# Calculated densities of states near the Fermi level for crystals of space group I-4m2

We calculated the densities of states near the Fermi level of 6 crystals of space group I-4m2 with PBE+D3(BJ), using GPAW. The results are listed below. The crystal structures were relaxed with PBEsol before these calculations. The column for mean atomic mass comes from the formula, not from the calculations.

| crystal | mean atomic mass (u) | DOS within 0.2 eV of the Fermi level (states/eV per atom) |
|---|---|---|
| In4Te2SeS | 103.19 | 0.42 |
| InSb | 118.29 | 0.40 |
| Ga2InSb2As | 95.45 | 0.38 |
| MgGaCd | 68.81 | 0.42 |
| AlB2Sb2P | 53.85 | 0.24 |
| MgGaIn | 69.62 | 0.44 |

No clear trend links the mean atomic mass to the density of states near the Fermi level across these crystals.